This table gives calculated values, not measured ones: the band gaps of 8 crystals of two elements, obtained with rSCAN in VASP. Before these calculations, we relax all crystal structures with HSE06. The calculations do not produce the mean atomic mass. It comes directly from the chemical formula.

| crystal | structure | mean atomic mass (u) | band gap (eV) |
|---|---|---|---|
| SiN2 | Pa-3 | 19 | 5.9 |
| HfO2 | P2_1/c | 70 | 4.6 |
| La2O3 | P-3m1 | 65 | 4.2 |
| GeSe2 | I-42d | 77 | 2.1 |
| ZnSe | P6_222 | 72 | 1.2 |
| In3Os | P4_2/mnm | 134 | 0.6 |
| CdSe | P6_222 | 96 | 0.5 |
| In3Ru | P4_2/mnm | 111 | 0.3 |

In3Ru marks the lower end of the band gap values with 0.3 eV, and SiN2 the upper end with 5.9 eV. In general, the mean atomic mass falls as the band gap rises, although not in every case.

HfO2 departs from this tendency: its band gap is larger than that of La2O3 (4.6 eV against 4.2 eV), yet its mean atomic mass is higher (70 u against 65 u). For the 3 crystals that contain selenium, the mean band gap comes to 1.3 eV. The remaining crystals average 3.1 eV.